This data set lists the electronic permittivity, mean nearest-neighbour distance and elastic constant C12 of 7 crystals that contain aluminium, all calculated with PBEsol in VASP.

```
crystal    structure  electronic relative permittivity  mean nearest-neighbour distance (Å)  C12 (GPa)
AlGaB2N4       P-42m                             5.175                                1.697     189.80
YAlGaInO6         R3                             4.403                                1.988     160.82
YAl2InN4       P-42m                             6.329                                1.996     131.00
CaAl2SnO6        R-3                             3.214                                1.955      92.56
AlF3       ReO3 type                             1.915                                1.804      39.28
AlGaHgS4         I-4                             6.505                                2.308      28.16
CaAl2S4          I-4                             5.071                                2.335      18.86
```

Of all entries, AlGaB2N4 has the highest elastic constant C12, at 189.80 GPa, while CaAl2S4 has the lowest elastic constant C12, at 18.86 GPa. Across the table, crystals with a higher elastic constant C12 tend to have a smaller mean nearest-neighbour distance, although the trend is not strict. An example that runs the other way is YAlGaInO6, whose elastic constant C12 of 160.82 GPa is higher than the 39.28 GPa of AlF3, while its mean nearest-neighbour distance, 1.988 Å, is larger than the 1.804 Å found for AlF3.